The table below gives the density of states near the Fermi level and distance to the site's neighbours of 8 point defects in crystals that contain copper, calculated with PBE in VASP.

| crystal | crystal structure | defect | DOS within 0.4 eV of the Fermi level (states/eV per atom) | mean distance to neighbours (Å) |
|---|---|---|---|---|
| CdCu2 | P6_3/mmc | 8.33% Ag | 0.35 | 2.957 |
| NiCuAgSn | Pmm2 | 12.5% In | 0.43 | 2.826 |
| AlCu3 | Cu3Au type | Sn-doped, cell of 32 atoms | 0.28 | 2.732 |
| Cu | P6_3/mmc | 25% Zn | 0.29 | 2.627 |
| CaCu2O3 | Pmmn | Al-doped, cell of 24 atoms | 0.32 | 1.818 |
| CoCu2AuSn4 | P3m1 | 6.25% In | 0.51 | 2.731 |
| Co3Cu | P-6m2 | 8.33% Ni | 0.97 | 2.479 |
| Al4NiCu2Ru | Cmmm | 12.5% Pd | 0.38 | 2.758 |

Of the crystals listed, CdCu2 with 8.33% Ag has the largest distance to the site's neighbours, at 2.957 Å, and Al-doped CaCu2O3 the smallest distance to the site's neighbours, at 1.818 Å. In this table the distance to the site's neighbours and the density of states near the Fermi level vary without any obvious connection to one another.